# Results for crystals of space group P4/mmm: c-axis Drude plasma energy and elastic constant C12

Here you find 12 crystals of space group P4/mmm, each with its c-axis Drude plasma energy and elastic constant C12. These numbers come from PBEsol calculations run in the unnamed code.

```
crystal  c-axis Drude plasma energy (eV)  C12 (GPa)
Ti2GaCu                              3.4     104.07
TiTaCu2                              3.7     171.11
Ti2Ru3W                              4.0     146.95
NiRuSi4                              4.4     120.47
HfNbGe2                              4.8     165.30
Ta2IrW                               5.0     257.22
Pt2WMo                               5.5      95.82
InNiCu2                              5.8     143.85
Ti2RuMo                              6.4     157.60
TaW2Mo3                              7.1     178.03
NbMo2                                7.5     153.87
Ta3Nb                                8.9     157.82
```

For these crystals, the elastic constant C12 and the c-axis Drude plasma energy appear to be unrelated.